The table below lists the lattice parameter c, minimum direct gap and mean nearest-neighbour distance of 11 crystals of space group I-42d that contain sulfur, calculated with r2SCAN in VASP 6.6.1.

| crystal | c (Å) | minimum direct gap (eV) | mean nearest-neighbour distance (Å) |
|---|---|---|---|
| SiS2 | 8.6952 | 3.706 | 2.136 |
| GeS2 | 9.0379 | 3.183 | 2.231 |
| AlCuS2 | 10.4650 | 2.296 | 2.272 |
| AlAgS2 | 10.3400 | 2.518 | 2.333 |
| ScCuS2 | 11.3414 | 1.515 | 2.355 |
| CuInS2 | 11.1301 | 0.386 | 2.356 |
| CdZnS2 | 11.1229 | 1.982 | 2.391 |
| SnS2 | 9.8946 | 2.362 | 2.411 |
| LiInS2 | 11.2172 | 2.742 | 2.446 |
| Mg2SeS | 11.5707 | 3.643 | 2.483 |
| Mg2TeS | 11.9933 | 3.117 | 2.549 |

Of all crystals listed, Mg2TeS shows the largest lattice parameter c (11.9933 Å). At the other end of the range stands SiS2, with 8.6952 Å. Crystals with a larger lattice parameter c tend to have a larger mean nearest-neighbour distance as well, although the relation is not strict. Against this tendency, ScCuS2 has a larger lattice parameter c than SnS2 (11.3414 Å and 9.8946 Å) but a smaller mean nearest-neighbour distance (2.355 Å and 2.411 Å). The sequence SiS2 8.6952 Å, GeS2 9.0379 Å, SnS2 9.8946 Å follows one element down its group while the other elements stay the same. Over this sequence the lattice parameter c goes up at each step.